## The band gap and effective electron mass of crystals that contain selenium

Here are the band gap and effective electron mass I calculated for 10 crystals that contain selenium, using PBE as implemented in PySCF 2.15.1. I should add that the structures used here had already been relaxed with PBEsol. I included the mean atomic mass, though it comes from the formula alone and not from the calculations.

| crystal | structure | band gap (eV) | mean atomic mass (u) | electron mass (mₑ) |
|---|---|---|---|---|
| HgPb3Te3Se | R3m | 0.529 | 160.5 | 0.433 |
| Pb3TeSeS | I4mm | 0.335 | 143.4 | 0.400 |
| BaPb3Se4 | Pm-3m | 0.399 | 134.4 | 0.116 |
| CdHg2PbSe4 | P3m1 | 0.307 | 129.6 | 0.091 |
| Ba3PbSe4 | Pm-3m | 1.533 | 116.9 | 0.179 |
| Ba4TeSe3 | Pm-3m | 1.778 | 114.2 | 0.336 |
| SrHf2PbSe6 | Amm2 | 0.533 | 112.6 | 0.405 |
| CsAlSe2 | Fd-3m | 0.429 | 79.5 | 0.175 |
| ZnAl2Se4 | I-4 | 2.340 | 62.2 | 0.197 |
| GeSnSeS3 | P1 | 1.792 | 61.1 | 0.315 |

The band gap and the mean atomic mass broadly run against each other here, so that a larger band gap usually comes with a lower mean atomic mass. An example that does not follow the pattern is HgPb3Te3Se, whose band gap of 0.529 eV exceeds the 0.307 eV of CdHg2PbSe4, while the mean atomic mass of HgPb3Te3Se (160.5 u) is higher than that of CdHg2PbSe4 (129.6 u).

Ba3PbSe4 is likewise out of line when set next to CsAlSe2. It has the larger band gap of the two (1.533 eV, against 0.429 eV for CsAlSe2), while its mean atomic mass of 116.9 u is higher than the 79.5 u found for CsAlSe2. The largest band gap belongs to ZnAl2Se4 and the smallest band gap belongs to CdHg2PbSe4, with values of 2.340 eV and 0.307 eV.

Band gaps calculated with PBE are usually smaller than the measured ones.